Crystals that contain gallium: elastic constant C12, longitudinal speed of sound and transverse speed of sound

The table lists the elastic constant C12, longitudinal speed of sound and transverse speed of sound of 12 crystals that contain gallium, all calculated with SevenNet-0 in SevenNet.

\begin{tabular}{lrrrr}
\hline
crystal & structure & C12 (GPa) & longitudinal speed of sound (km/s) & transverse speed of sound (km/s) \\
\hline
GaIn3Sb4 & P-43m & 30.0 & 3.2 & 1.5 \\
AlGa2InSb4 & R3m & 31.4 & 3.5 & 1.7 \\
Mg2GaAgS4 & I-42m & 46.2 & 4.9 & 2.4 \\
GaInSn2O6 & R3 & 129.9 & 5.5 & 2.6 \\
GaAlAs2 & I-42d & 47.6 & 4.9 & 2.6 \\
GaAlAs2 & R3m & 43.6 & 4.9 & 2.6 \\
GaCuSn2O6 & R3 & 141.2 & 5.6 & 2.7 \\
Al2Ga4AsN5 & P3m1 & 100.7 & 5.7 & 2.9 \\
Zn3AlGaO6 & R3m & 150.8 & 6.4 & 2.9 \\
LiGaSn2O6 & R3 & 106.6 & 5.8 & 3.0 \\
Y3GaO6 & R3 & 134.6 & 6.4 & 3.3 \\
AlGaIn2O6 & P-6m2 & 139.9 & 6.7 & 3.4 \\
\hline
\end{tabular}

Crystals with a higher longitudinal speed of sound tend to have a higher elastic constant C12 as well, though not in every case. Compare Al2Ga4AsN5 and GaInSn2O6. The longitudinal speed of sound of Al2Ga4AsN5 is higher (5.7 km/s against 5.5 km/s), but its elastic constant C12 is lower (100.7 GPa against 129.9 GPa).